## Calculated transverse speed of sound and mean nearest-neighbour distance for crystals that contain tin

For 14 crystals that contain tin, the transverse speed of sound and mean nearest-neighbour distance were calculated with PET-OMat-S in UPET 0.3.1 and are given in the table. The mean atomic mass is not a calculated result but follows from the formula.

```
crystal	structure	transverse speed of sound (km/s)	mean nearest-neighbour distance (Å)	mean atomic mass (u)
Sn2PN	R-3m	2.5	2.5704	71
NaLaSn2S6	P4/mmm	2.1	2.7176	59
Ni3Sn	Cu3Au type	2.8	2.6327	74
Si5SnN8	R-3m	6.6	1.8526	27
V3Mn3Sn2	P-6m2	2.6	2.5295	69
HfGeSn2N4	Cm	2.5	1.9989	68
CaCu2SnSe3S	Cm	1.7	2.4454	69
Ni3Au2Sn2	Cm	1.5	2.5492	115
Pt2WSnS8	C2/m	2.0	2.4316	79
Ge12SnC3	Pm	2.7	2.1896	64
Ni3Sn2BiSb	Cm	2.0	2.6196	106
Si2GeSn	P-4m2	3.1	2.4983	62
In3Cu3AgSn	Pmm2	1.6	2.6707	95
Si5Ge5SnC	Cm	3.5	2.2677	53
```

The transverse speed of sound ranges from 1.5 km/s for Ni3Au2Sn2 to 6.6 km/s for Si5SnN8. A tendency is seen for the transverse speed of sound to be lower in crystals whose mean atomic mass is higher. This does not hold for Ni3Sn and NaLaSn2S6. The mean atomic mass of Ni3Sn is higher, 74 u against 59 u, while its transverse speed of sound is higher, 2.8 km/s against 2.1 km/s. The 3 crystals that contain silicon have a mean transverse speed of sound of 4.4 km/s, the others one of 2.2 km/s.